## Electron affinity, surface energy, ionisation energy and mean nearest-neighbour distance across films that contain hafnium

The table below lists the electron affinity, surface energy, ionisation energy and mean nearest-neighbour distance of 12 films that contain hafnium. All values were calculated with r2SCAN in VASP 6.6.1.

| crystal | crystal structure | film | electron affinity (eV) | surface energy (J/m²) | ionisation energy (eV) | mean nearest-neighbour distance (Å) |
|---|---|---|---|---|---|---|
| HfSi2C3(110) | Cmc2_1 | 14.9 Å | 3.119 | 2.27 | 3.8 | 1.90 |
| HfSiC2(11-20) | R3m | 9.9 Å | 2.775 | 1.53 | 3.8 | 1.93 |
| HfWO4(100) | P4/nmm | 3.5 Å | 3.604 | 1.09 | 3.9 | 1.98 |
| HfGeN2O(010) | Cc | 12.3 Å | 2.655 | 1.55 | 5.0 | 1.82 |
| Zr2HfS6(0001) | P-3m1 | 8.7 Å | 4.710 | 0.68 | 5.7 | 2.57 |
| Sr2HfSnO6(100) | I4/m | 8.5 Å | 3.212 | 1.43 | 6.2 | 2.11 |
| HfTiO4(001) | C2/m | 19.4 Å | 3.417 | 0.68 | 7.0 | 1.90 |
| HfMoO5(010) | Cm | 9.6 Å | 5.462 | 0.37 | 7.2 | 1.85 |
| Hf2N2O(001) | C2/c | 7.2 Å | 3.875 | 1.51 | 7.4 | 2.05 |
| HfO2(010) | Pca2_1 | 10.0 Å | 3.294 | 2.15 | 7.4 | 2.05 |
| HfSnO4(110) | I4_1md | 4.8 Å | 5.147 | 1.49 | 8.1 | 1.97 |
| HfSiO4(100) | P-42_1m | 6.7 Å | 4.122 | 0.82 | 8.2 | 1.69 |

A higher surface energy usually goes together with a smaller electron affinity in this table. HfSnO4(110) and HfTiO4(001) run against this tendency. HfSnO4(110) has the higher surface energy (1.49 J/m² against 0.68 J/m²), yet its electron affinity is larger (5.147 eV against 3.417 eV). The surface energy hardly separates Hf2N2O(001) (1.51 J/m²) from HfSnO4(110) (1.49 J/m²). The electron affinity does, with 3.875 eV against 5.147 eV.